Point defects in crystals that contain silicon, computed distance to the site's neighbours and change in volume per atom

15 point defects in crystals that contain silicon are listed below with their distance to the site's neighbours and change in volume per atom. All values were calculated with MACE-MPA-0 in MACE 0.3.16.

```
crystal     crystal structure                      defect  mean distance to neighbours (Å)  change in volume (%)
Si3N4                  P6_3/m   C-doped, cell of 42 atoms                            1.786                   0.8
TiSi2                    Cmcm  Sc-doped, cell of 30 atoms                            2.719                   1.3
CaSi                     Cmcm                    12.5% Ga                            2.538                   1.5
SiGe3O8                  Cmmm  Bi-doped, cell of 24 atoms                            2.108                   7.3
NiSi2                fluorite  In-doped, cell of 48 atoms                            2.697                   3.7
Si4GeC3                 P-43m   N-doped, cell of 32 atoms                            1.939                  −5.6
Ti3PdSi4                   Pm                    6.25% Bi                            2.803                   3.7
MoSiGe                   Cmcm                     12.5% W                            2.680                  −0.1
ScZnSi                  P-6m2                    16.7% Ti                            2.907                  −6.2
YSi2                 I4_1/amd  Ge-doped, cell of 30 atoms                            2.402                   0.7
WSiGe                      Cm                    6.67% Sb                            2.746                   0.9
Si2Ge3Sn                   Cm                      25% Al                            2.532                   2.1
Si5Ge7                     R3                     7.14% N                            2.089                  −4.8
Si2GeN4                    Cc  Sb-doped, cell of 28 atoms                            2.042                   4.9
MgCdSiSnO6                 R3  Cu-doped, cell of 40 atoms                            2.449                   2.4
```

Of all entries, ScZnSi with 16.7% Ti shows the largest distance to the site's neighbours (2.907 Å) and C-doped Si3N4 the smallest distance to the site's neighbours (1.786 Å). No trend links the change in volume per atom to the distance to the site's neighbours among the listed crystals.